**Calculated elastic constant C12, elastic constant C11 and Debye temperature for crystals of three elements**

Here we give calculated elastic constant C12, elastic constant C11 and Debye temperature for 16 crystals of three elements. All values come from SevenNet-0+D3(BJ) runs in SevenNet 0.13.0.

```
crystal   structure  C12 (GPa)  C11 (GPa)  elastic Debye temperature (K)
HfSi6C7         R3m      156.7     373.34                            624
YScN2        P4/mmm      136.2     330.62                            627
MgHgTe2        P3m1       36.3      52.29                            127
NaTaO2     P6_3/mmc      177.1     294.53                            447
AlIn6Sb7         R3       35.9      60.15                            151
Be4CdSe5      I-4m2       31.9     113.20                            290
In3As2P       I-4m2       37.2      88.89                            224
Zr2N2O       I4/mmm      110.2     140.70                            312
Ti5SiN8       F-43m      194.2     340.72                            690
CsRbS        P4/nmm       13.8      19.57                            122
Al3As2P       I-4m2       46.3     131.87                            376
CaWS4        I4_1/a       34.8      62.21                            190
ZrHf3Se8      P-42m       91.7     148.94                            152
TiSiO4        F-43m      108.3     139.62                            439
LuIn3O6          R3      142.4     254.29                            381
Li3PSe4       I-42m       24.2      36.47                            136
```

Broadly, a higher elastic constant C11 goes with a higher Debye temperature in this set. Compare ZrHf3Se8 and Be4CdSe5: ZrHf3Se8 has the higher elastic constant C11, 148.94 GPa against 113.20 GPa, yet its Debye temperature of 152 K is lower than the 290 K found for Be4CdSe5. In this set, the Debye temperature is highest for Ti5SiN8 (690 K) and lowest for CsRbS (122 K).